The table lists the volume per atom, shear modulus and density of 12 crystals of space group Cmm2, calculated with PET-OMAD-S in UPET 0.3.1. The mean atomic mass follows from the chemical formula alone.

```
crystal        volume per atom (Å³)  shear modulus (GPa)  mean atomic mass (u)  density (g/cm³)
Sc3Al3Ga2P8                    22.2                12.18                  37.7              2.8
Sc3Al3Ga2As8                   24.6                12.69                  59.7              4.0
Sc3Al3Ga2N8                    12.0                67.04                  29.2              4.0
Cs3Rb3IBr2Cl3                  35.0                 8.60                  87.3              4.1
Na2Cd3Se2S2                    26.0                12.87                  67.3              4.3
Al3GaSb2As2                    25.8                32.34                  68.0              4.4
Ga2In2SbP3                     24.7                30.42                  73.0              4.9
AlGa3Sb2As2                    25.6                32.45                  78.7              5.1
Y2Al3In3N8                     13.9                46.48                  44.7              5.3
NbAg3Te2S2                     28.5                12.89                  92.0              5.4
YNb5VSn6                       20.4                72.55                 101.3              8.3
TaNbW2O8                       11.4               114.42                  64.1              9.3
```

The shear modulus ranges from 8.60 GPa for Cs3Rb3IBr2Cl3 to 114.42 GPa for TaNbW2O8. The shear modulus tends to fall as the volume per atom rises across the table. The tendency does not hold for Al3GaSb2As2 and Sc3Al3Ga2P8. Although Al3GaSb2As2 has a larger volume per atom, 25.8 Å³ against 22.2 Å³, its shear modulus of 32.34 GPa is higher than the 12.18 GPa of Sc3Al3Ga2P8.

These results do not establish that every crystal listed can be synthesised. Some of the crystals are known only from calculations.